Crystals that contain nitrogen and their calculated longitudinal speed of sound, isotopically pure lattice thermal conductivity at 300 K, elastic constant C44 and elastic constant C33

For 14 crystals that contain nitrogen, the table gives the longitudinal speed of sound, isotopically pure lattice thermal conductivity at 300 K, elastic constant C44 and elastic constant C33 as obtained from PBEsol calculations carried out with VASP.

| crystal | structure | longitudinal speed of sound (km/s) | lattice thermal conductivity at 300 K, single isotopes (W/(m K)) | C44 (GPa) | C33 (GPa) |
|---|---|---|---|---|---|
| AlB2N3 | I-4m2 | 13.19 | 207.87 | 241.09 | 607 |
| Al2GaBN4 | I-4 | 10.02 | 75.08 | 202.04 | 336 |
| MoN2 | P6_3/mmc | 9.37 | 176.20 | 224.95 | 996 |
| ScAl2GaN4 | P-42m | 8.39 | 64.90 | 109.49 | 244 |
| Li2ZrN2 | P-3m1 | 8.23 | 14.42 | 108.42 | 206 |
| Zr3Ge3N8 | R-3m | 7.12 | 5.65 | 63.11 | 372 |
| YAl2InN4 | I-4 | 6.87 | 21.12 | 98.03 | 165 |
| Sc2InN3 | P3m1 | 6.63 | 46.76 | 37.36 | 231 |
| Ga2InN3 | I-4m2 | 6.54 | 92.23 | 115.45 | 236 |
| Ga2InN3 | P3m1 | 6.46 | 76.77 | 65.92 | 346 |
| Ca2ZnN2 | I4/mmm | 6.43 | 11.97 | 28.95 | 238 |
| Ga3P2N | I-4m2 | 6.31 | 29.33 | 75.20 | 152 |
| GaInN2 | I-42d | 6.25 | 61.33 | 112.03 | 206 |
| AlNO4 | I-4 | 5.72 | 7.60 | 33.12 | 66 |

The elastic constant C44 and the isotopically pure lattice thermal conductivity at 300 K go roughly hand in hand: a higher elastic constant C44 usually comes with a higher isotopically pure lattice thermal conductivity at 300 K. The trend does not hold for Li2ZrN2 and Sc2InN3. With 108.42 GPa, Li2ZrN2 has the higher elastic constant C44 (against 37.36 GPa for Sc2InN3), but its isotopically pure lattice thermal conductivity at 300 K is lower: 14.42 W/(m K) against 46.76 W/(m K). A further exception is found for GaInN2 and Ga2InN3 (P3m1). The elastic constant C44 of GaInN2 is higher (112.03 GPa against 65.92 GPa), yet its isotopically pure lattice thermal conductivity at 300 K is lower (61.33 W/(m K) against 76.77 W/(m K)). Of the crystals listed, AlB2N3 has the highest isotopically pure lattice thermal conductivity at 300 K, 207.87 W/(m K), and Zr3Ge3N8 the lowest, 5.65 W/(m K).